The table below lists the density, formation energy and minimum direct gap of 16 crystals that contain tin, calculated with PBE in VASP. The mean atomic mass is given by the formula alone, so it is not a calculated result. As a rule, PBE overestimates volumes slightly compared with measurements, and the densities come out slightly too low as a result.

| crystal | mean atomic mass (u) | density (g/cm³) | formation energy (eV/atom) | minimum direct gap (eV) |
|---|---|---|---|---|
| Tl2SnPbI6 (P4/m) | 149.6 | 5.3 | -0.681 | 1.091 |
| MgSnTeSe (Ima2) | 87.4 | 5.1 | -0.564 | 0.168 |
| GeSnSe4 (I-4) | 84.5 | 4.4 | -0.284 | 1.403 |
| SnPbO3 (I4/m) | 74.8 | 6.9 | -1.360 | 1.728 |
| Hf3SnO8 (C2/m) | 65.2 | 8.5 | -3.056 | 2.610 |
| SrSnS3 (R3m) | 60.5 | 4.1 | -0.738 | 0.517 |
| SrZr2SnO6 (Pmm2) | 48.5 | 5.4 | -2.876 | 3.161 |
| Sr2ZrSnO6 (Fm-3m) | 48.1 | 5.6 | -2.766 | 3.944 |
| Cu4SnP10 (R3m) | 45.5 | 4.1 | -0.148 | 0.864 |
| ZrGeSn2O8 (Cmm2) | 44.1 | 6.1 | -2.051 | 1.594 |
| GeSnO4 (P-4m2) | 42.6 | 6.3 | -1.360 | 0.683 |
| Li2WSnO6 (R3) | 41.2 | 6.4 | -2.024 | 2.879 |
| SnPO3 (P2_1/c) | 39.5 | 3.1 | -1.795 | 3.932 |
| SrSc2SnO6 (R32) | 39.2 | 4.9 | -2.692 | 1.395 |
| MgSnO3 (I4/mcm) | 38.2 | 5.2 | -1.736 | 1.691 |
| Mg3Si2SnN6 (P31m) | 27.7 | 3.8 | -0.676 | 0.405 |

The smallest minimum direct gap belongs to MgSnTeSe, at 0.168 eV. The largest belongs to Sr2ZrSnO6, at 3.944 eV. On the whole, the formation energy tends to be lower where the minimum direct gap is larger. Compare GeSnSe4 and SrSnS3: the minimum direct gap is larger for GeSnSe4 (1.403 eV, against 0.517 eV), but the formation energy is higher (-0.284 eV/atom, against -0.738 eV/atom). The same happens with SnPbO3 and SrSc2SnO6. Although SnPbO3 has a larger minimum direct gap than SrSc2SnO6 (1.728 eV versus 1.395 eV), it has a formation energy of -1.360 eV/atom, which is higher than the -2.692 eV/atom found for SrSc2SnO6. The 10 crystals that contain oxygen have a mean minimum direct gap of 2.362 eV, the others one of 0.741 eV.